Crystals of three elements compared by minimum direct gap, bulk modulus and shortest interatomic distance

For 6 crystals of three elements, the minimum direct gap, bulk modulus and shortest interatomic distance shown below come from calculations with r2SCAN, run in the unnamed plane-wave code.

```
crystal	minimum direct gap (eV)	bulk modulus (GPa)	shortest distance (Å)
BaZrO3 (cubic perovskite)	4.0	163	2.102
BaTiO3 (R3m)	3.2	115	1.872
LiNbO3 (R-3c)	3.1	159	1.962
BaTiO3 (Amm2)	3.1	112	1.853
BaSnO3 (cubic perovskite)	2.0	158	2.066
PbTiO3 (cubic perovskite)	1.9	193	1.968
```

Looking at shortest interatomic distance alone, BaZrO3 leads with 2.102 Å, and BaTiO3 (Amm2) trails with 1.853 Å. As a rule, shortest interatomic distance and bulk modulus rise together in this table. BaZrO3 and PbTiO3 go against this tendency. BaZrO3 has the larger shortest interatomic distance (2.102 Å against 1.968 Å), yet its bulk modulus is lower than that of PbTiO3: 163 GPa compared with 193 GPa.